This table holds calculated change in volume per atom and maximum atomic spin moment of 6 point defects in crystals that contain oxygen. Method: PBE+U, program: SIESTA.

| crystal | crystal structure | defect | change in volume (%) | max. spin moment of an atom (μB) |
|---|---|---|---|---|
| TiO2 | Fd-3m | Ga-doped, cell of 24 atoms | 0.06 | 0.120 |
| ZrTiPb2O6 | I4mm | 16.7% N | 0.64 | 0.707 |
| Sr2HfTiO6 | I4/m | 16.7% N | 2.04 | 0.744 |
| HfTi3O8 | P2/m | 12.5% Cl | 10.11 | 0.905 |
| SrTiO3 | Cm | 25% V, +0.75% biaxial strain in the (11-20) plane | −0.41 | 0.962 |
| MgZnO2 | R3m | Mn-doped, cell of 28 atoms | 0.88 | 4.653 |

Here the change in volume per atom says little about the maximum atomic spin moment. Mn-doped MgZnO2 has the largest maximum atomic spin moment in the table, 4.653 μB, and Ga-doped TiO2 the smallest, 0.120 μB.